Table of densities of states near the Fermi level for crystals of space group P4/mmm

Listed here are 10 crystals of space group P4/mmm together with their densities of states near the Fermi level, which were obtained from PBE calculations in SIESTA. Structural relaxation had been carried out separately with LDA, prior to the calculations reported here. No calculation is involved in the mean atomic mass, which follows from the composition given by the formula.

| crystal | mean atomic mass (u) | DOS within 0.2 eV of the Fermi level (states/eV per atom) |
|---|---|---|
| HfZn6W | 94.3 | 0.3 |
| Mn6NiPtN2 | 61.1 | 1.1 |
| Ba2TiTaO6 | 59.9 | 0.2 |
| AlCo6Mo | 59.6 | 1.2 |
| Sr2NbPbO6 | 57.1 | 0.1 |
| Sr2LaNbO6 | 50.3 | 0.2 |
| Al2CoNi | 42.9 | 0.6 |
| Sr2CrMoO6 | 41.9 | 0.3 |
| Sr2TiNbO6 | 41.2 | 0.2 |
| CoNiB2 | 34.8 | 0.5 |

Within this set, the density of states near the Fermi level does not follow the mean atomic mass in any obvious way. Averaged over the 5 entries that contain oxygen, the density of states near the Fermi level is 0.2 states/eV per atom, whereas the remaining crystals average 0.7 states/eV per atom. At the upper end of the range of density of states near the Fermi level lies AlCo6Mo with 1.2 states/eV per atom, and at the lower end Sr2NbPbO6 with 0.1 states/eV per atom.